Here are 9 crystals of space group P3m1 that contain phosphorus. Their elastic constant C13, lattice parameter a and estimated Vickers hardness were calculated with PBE in Quantum ESPRESSO.

```
crystal    C13 (GPa)  a (Å)  estimated Vickers hardness (GPa)
AlB2PN2        71.28  3.000                              19.2
AlB2AsP2       44.39  3.483                              13.0
AlB2SbP2       41.29  3.610                              11.2
AlGa2P3        36.61  3.895                               7.5
B3SbAsP        36.27  3.458                              17.0
Al2InAsP2      36.01  4.039                               5.7
AlGaInP3       35.68  3.984                               6.2
AlIn2AsP2      32.94  4.153                               5.1
GaInP2         29.91  4.041                               5.7
```

At 4.153 Å, the lattice parameter a of AlIn2AsP2 is the largest here. The lattice parameter a of AlB2PN2, 3.000 Å, is the smallest. A larger lattice parameter a usually goes with a lower estimated Vickers hardness. The 4 crystals that contain boron have a mean lattice parameter a of 3.388 Å, the others 4.022 Å.